Calculated surface energy and mean nearest-neighbour distance of films that contain aluminium

For 10 films that contain aluminium, the surface energy and mean nearest-neighbour distance were calculated with PET-OMat-S. The program used was UPET. The table below shows the results.

| crystal | crystal structure | film | surface energy (J/m²) | mean nearest-neighbour distance (Å) |
|---|---|---|---|---|
| Al2CoPt2(010) | Imm2 | 3.7 Å | 1.568 | 2.42 |
| TiAl4W(010) | Amm2 | 5.8 Å | 1.699 | 2.71 |
| TiAl3NiPt(010) | Amm2 | 3.9 Å | 1.520 | 2.53 |
| Al2S3(10-10) | R-3c | 5.2 Å | 0.148 | 2.21 |
| GaAlAs2(11-20) | R3m | 6.0 Å | 0.671 | 2.47 |
| Hf2AlNi2(100) | P4/mbm | 7.0 Å | 2.032 | 2.57 |
| SrAl2Si2(11-20) | P-3m1 | 8.4 Å | 0.732 | 2.61 |
| Sc2AlN3(010) | C2/c | 13.9 Å | 2.415 | 2.08 |
| AlInB2Sb4(010) | Cm | 4.0 Å | 0.312 | 2.35 |
| Sc3AlN4(010) | C2/m | 6.2 Å | 2.297 | 1.99 |

Among these crystals, the surface energy ranges from 0.148 J/m² for Al2S3(10-10) to 2.415 J/m² for Sc2AlN3(010). Knowing the surface energy of a crystal in this table does not tell us much about its mean nearest-neighbour distance.